### Computed effective hole mass and minimum direct gap for a set of crystals that contain hafnium

This step of the workflow collects the effective hole mass and minimum direct gap of 8 crystals that contain hafnium, each calculated with PBE using CP2K. The crystal structures used here were relaxed beforehand with r2SCAN.

| crystal | structure | hole mass (mₑ) | minimum direct gap (eV) |
|---|---|---|---|
| HfSiS4 | I4_1/amd | 0.962 | 1.72 |
| HfTiSn2O6 | Fm-3m | 0.371 | 1.80 |
| ZrHfPb2O6 | Fm-3m | 0.456 | 2.41 |
| Zr3HfS8 | P1 | 0.468 | 1.07 |
| YHf2TaO8 | I-4 | 1.835 | 4.04 |
| Hf4Ti2SiGeO16 | P-4m2 | 4.048 | 3.76 |
| ZrHfTiO6 | P3m1 | 0.723 | 2.06 |
| Hf2SnPb3O9 | P4/mmm | 1.715 | 2.46 |

Across most of the table, the crystals with a larger minimum direct gap are also the ones with a larger effective hole mass. HfSiS4 and ZrHfPb2O6 are one counterexample. The minimum direct gap of ZrHfPb2O6 (2.41 eV) is larger than that of HfSiS4 (1.72 eV), but the effective hole mass of ZrHfPb2O6 (0.456 mₑ) is smaller than that of HfSiS4 (0.962 mₑ).